We computed the change in volume per atom and distance to the site's neighbours of 9 point defects in crystals that contain selenium with SevenNet-l3i5+D3(BJ) in SevenNet. The values are listed below.

| crystal | crystal structure | defect | change in volume (%) | mean distance to neighbours (Å) |
|---|---|---|---|---|
| BiSe | P-3m1 | 5.56% Pb | -0.045 | 3.0667 |
| MoTeSe | P-6m2 | Bi-doped, cell of 24 atoms | 5.144 | 2.9796 |
| WTeSe | P3m1 | 25% Bi | 1.155 | 2.8550 |
| Sb4Se3SI4 | Pm | Cl-doped, cell of 24 atoms | 0.635 | 2.8067 |
| Mo2Se3S | P3m1 | Bi-doped, cell of 24 atoms | 6.026 | 2.7707 |
| PtSeS | P3m1 | Al-doped, cell of 24 atoms | 0.128 | 2.5111 |
| SbAs5Te7Se2 | P3m1 | P-doped, cell of 45 atoms | -0.654 | 2.4597 |
| MgSe | wurtzite | 4.17% S | -0.661 | 2.4575 |
| Sn2Se3S | P3m1 | N-doped, cell of 24 atoms | -4.673 | 2.1909 |

Looking down the table, one sees that the change in volume per atom mostly follows the distance to the site's neighbours: crystals with a larger distance to the site's neighbours usually have a larger change in volume per atom. A comparison of BiSe with 5.56% Pb with Bi-doped Mo2Se3S runs against this tendency: BiSe with 5.56% Pb has a larger distance to the site's neighbours (3.0667 Å against 2.7707 Å), and yet its change in volume per atom, -0.045 %, is smaller than the 6.026 % of Bi-doped Mo2Se3S. The largest change in volume per atom in the table belongs to Bi-doped Mo2Se3S, with 6.026 %, and the smallest change in volume per atom to N-doped Sn2Se3S, with -4.673 %.